The table lists the mean nearest-neighbour distance and surface energy of 6 films that contain phosphorus, calculated with MACE-MPA-0 in MACE.

| crystal | crystal structure | film | mean nearest-neighbour distance (Å) | surface energy (J/m²) |
|---|---|---|---|---|
| InBP2(11-20) | R3m | 7.4 Å | 2.09 | 0.05 |
| Ga3InP4(010) | Cm | 5.9 Å | 2.37 | 0.65 |
| Ru2P(111) | antifluorite | 6.3 Å | 2.39 | 1.65 |
| TaNbP2(010) | Pc | 4.7 Å | 2.48 | 1.87 |
| TaP(11-20) | WC type | 10.0 Å | 2.51 | 2.01 |
| Mg3P2(11-20) | P-3m1 | 6.2 Å | 2.55 | 0.83 |

The surface energy is highest for TaP(11-20) (2.01 J/m²) and lowest for InBP2(11-20) (0.05 J/m²). Crystals with a larger mean nearest-neighbour distance mostly have a higher surface energy. Compare Mg3P2(11-20) and TaNbP2(010): the mean nearest-neighbour distance is 2.55 Å against 2.48 Å, the surface energy 0.83 J/m² against 1.87 J/m², so Mg3P2(11-20) combines a larger mean nearest-neighbour distance with a surface energy that is lower.